We calculated the formation energy, minimum optical phonon frequency, elastic constant C33 and elastic constant C13 for 15 crystals of space group P3m1 and collected the results in the table below. The method was LDA, and the program was CP2K 2026.2.

| crystal | formation energy (eV/atom) | min. optical phonon at Γ (cm⁻¹) | C33 (GPa) | C13 (GPa) |
|---|---|---|---|---|
| SnPbSeC | 0.60 | 17.11 | 28.31 | 9.4 |
| SnPbCS | 0.51 | 20.16 | 31.58 | 11.1 |
| GaIn3Se4 | −0.49 | 14.91 | 36.54 | 12.3 |
| ZnPbTe2 | −0.24 | 18.18 | 50.21 | 19.9 |
| Ca2BiCl | −1.53 | 83.41 | 52.35 | 22.3 |
| SiGePbC | 0.62 | 70.30 | 230.67 | 27.9 |
| Ge2SnTe2Se | −0.15 | 54.45 | 52.51 | 29.3 |
| Al2GaSb2P | −0.26 | 46.00 | 129.19 | 32.7 |
| AlGa2SbP2 | −0.32 | 54.15 | 153.94 | 36.4 |
| Al4As3P | −0.52 | 59.99 | 160.84 | 37.8 |
| Zn4TeSe3 | −0.59 | 36.00 | 128.10 | 38.0 |
| Cd4TeSeS2 | −0.53 | 24.47 | 89.90 | 40.6 |
| LaAlAsP | −0.53 | 27.43 | 117.42 | 40.8 |
| InSbAsN | 0.26 | 69.70 | 139.82 | 41.3 |
| GaAlN2 | −1.29 | 184.62 | 401.45 | 98.8 |

When we sorted the crystals by elastic constant C33, the minimum optical phonon frequency mostly rose along with it: where the elastic constant C33 was higher, the minimum optical phonon frequency was usually higher too. The trend did not hold for every pair. Al2GaSb2P had the higher elastic constant C33 (129.19 GPa against 52.35 GPa), yet its minimum optical phonon frequency (46.00 cm⁻¹) was lower than that of Ca2BiCl (83.41 cm⁻¹). The 5 crystals that contain aluminium had a mean elastic constant C33 of 192.57 GPa. For the other crystals the mean was 84.00 GPa.